Screening results: Young's modulus and elastic constant C12 for crystals of two elements

Using UPET with PET-MAD-S 1.6, we computed the Young's modulus and elastic constant C12 for a set of 11 crystals of two elements, listed in the table that follows. Unlike the other columns, the mean atomic mass is taken straight from the formula.

```
crystal    structure  Young's modulus (GPa)  mean atomic mass (u)  C12 (GPa)
SnO2           Fd-3m                     43                 50.24         89
Cs2Se       P6_3/mmc                     20                114.93         24
TaAl3         I4/mmm                    246                 65.47         95
LiHg       CsCl type                     34                103.77         33
MgO      zinc blende                    133                 20.15        108
SnPb3          P-4m2                     33                185.08         20
AlAs       rock salt                    127                 50.95         44
LiI        rock salt                     36                 66.92         12
Hf2Zn         I4/mmm                    116                140.79         52
InAu5            R32                     53                183.28         97
GaBi     zinc blende                     61                139.35         32
```

Among these crystals, TaAl3 has the highest Young's modulus, at 246 GPa, while Cs2Se has the lowest Young's modulus, at 20 GPa. As a rule, though not without exceptions, a crystal with a higher elastic constant C12 in this table also has a higher Young's modulus. Compare InAu5 with AlAs: the elastic constant C12 is higher for InAu5 (97 GPa against 44 GPa), while the Young's modulus is lower (53 GPa against 127 GPa).